For 11 crystals of space group R3m, the table gives the Debye temperature, elastic constant C33 and minimum optical phonon frequency as we calculate them with GFN1-xTB, using tblite 0.8.0. The column of mean atomic masses needs no calculation, since the formula fixes it.

\begin{tabular}{lrrrr}
\hline
crystal & elastic Debye temperature (K) & C33 (GPa) & mean atomic mass (u) & min. optical phonon at Γ (cm⁻¹) \\
\hline
Si9Sn & 444.1 & 155.5 & 37.15 & 41.7 \\
AlB4As4N & 639.6 & 329.2 & 38.39 & 74.9 \\
Al7As5P2 & 356.6 & 124.8 & 44.67 & 33.4 \\
Al3In2P5 & 352.8 & 126.1 & 46.55 & 36.0 \\
Al4Ga3As3P4 & 367.9 & 126.7 & 47.55 & 35.4 \\
Al3Ga2As3P2 & 345.9 & 124.3 & 50.71 & 39.2 \\
AlIn2As2P5 & 240.6 & 61.3 & 56.13 & 36.1 \\
Ga7As5P2 & 304.5 & 115.0 & 66.04 & 30.9 \\
AlGa4As5 & 286.2 & 105.9 & 68.05 & 35.6 \\
In7As5P2 & 193.7 & 88.1 & 88.59 & 11.8 \\
In4BiAsP2 & 182.7 & 79.3 & 100.64 & 12.0 \\
\hline
\end{tabular}

The Debye temperature tends to rise with the elastic constant C33: where the elastic constant C33 is higher, the Debye temperature is mostly higher too. The tendency does not hold for Al3In2P5 and Al7As5P2. Although Al3In2P5 has the higher elastic constant C33 of the two, 126.1 GPa against 124.8 GPa, its Debye temperature of 352.8 K is lower than the 356.6 K of Al7As5P2. In4BiAsP2 gives the lowest Debye temperature we find in this table, 182.7 K, while AlB4As4N gives the highest Debye temperature, 639.6 K. The series Al7As5P2 356.6 K, Ga7As5P2 304.5 K, In7As5P2 193.7 K replaces one element by the next one down the group, and each step lowers the Debye temperature.